## Table of calculated lattice parameter a and band gap: crystals of space group P4/nmm

Below are 11 crystals of space group P4/nmm, each with its lattice parameter a and band gap as calculated with r2SCAN+D4 in VASP 6.6.1.

| crystal | a (Å) | band gap (eV) |
|---|---|---|
| LiHO | 3.472 | 5.006 |
| BiClO | 3.893 | 3.015 |
| LaClO | 4.104 | 4.571 |
| NaMgP | 4.273 | 2.369 |
| NaMgAs | 4.380 | 1.740 |
| BaClF | 4.387 | 5.943 |
| MgAgSb | 4.394 | 0.000 |
| NaHO | 4.400 | 4.246 |
| NaMgSb | 4.610 | 1.462 |
| KMgSb | 4.800 | 1.722 |
| CsCdSb | 4.947 | 0.000 |

Of all entries, CsCdSb reaches the largest lattice parameter a (4.947 Å), while LiHO shows the smallest (3.472 Å). The table shows a tendency for the lattice parameter a to decrease as the band gap increases. Counter to this tendency, the lattice parameter a of BaClF (4.387 Å) is larger than that of BiClO (3.893 Å), even though the band gap of BaClF is larger (5.943 eV vs 3.015 eV). The comparison of NaHO with NaMgAs gives another counterexample. Although NaHO has the larger band gap of the two (4.246 eV against 1.740 eV), its lattice parameter a is larger than that of NaMgAs, at 4.400 Å against 4.380 Å.